## Results for crystals that contain sulfur: mean nearest-neighbour distance, effective electron mass and band gap

The following table lists 9 crystals that contain sulfur together with their mean nearest-neighbour distance, effective electron mass and band gap, values that were obtained from PBEsol calculations carried out in VASP 6.6.1.

```
crystal     structure  mean nearest-neighbour distance (Å)  electron mass (mₑ)  band gap (eV)
TiZnCu2S4       I-42m                               2.2764                1.08          0.609
Lu2Y2S3O3          Pm                               2.3492                0.77          2.063
CaZn3S4          P3m1                               2.3571                0.19          1.907
Pt4TeS7           R3m                               2.3939                0.35          0.824
GaIn3Te2S4         Cm                               2.4446                0.21          1.567
LiGaSeS          P2/c                               2.5046                0.38          0.886
Ba2TeS5          Cmm2                               2.5058                0.43          0.973
GaTlS2           I222                               2.5419                0.31          0.353
Ba2S3          I4_1md                               2.6660                0.64          1.493
```

The largest effective electron mass in the table is found for TiZnCu2S4, namely 1.08 mₑ, and the smallest for CaZn3S4, namely 0.19 mₑ. The effective electron mass offers little guidance as to the mean nearest-neighbour distance here, since the two show no clear connection across the table. Taken as a group, the 3 crystals that contain gallium show a mean effective electron mass of 0.30 mₑ, compared with 0.58 mₑ for the others.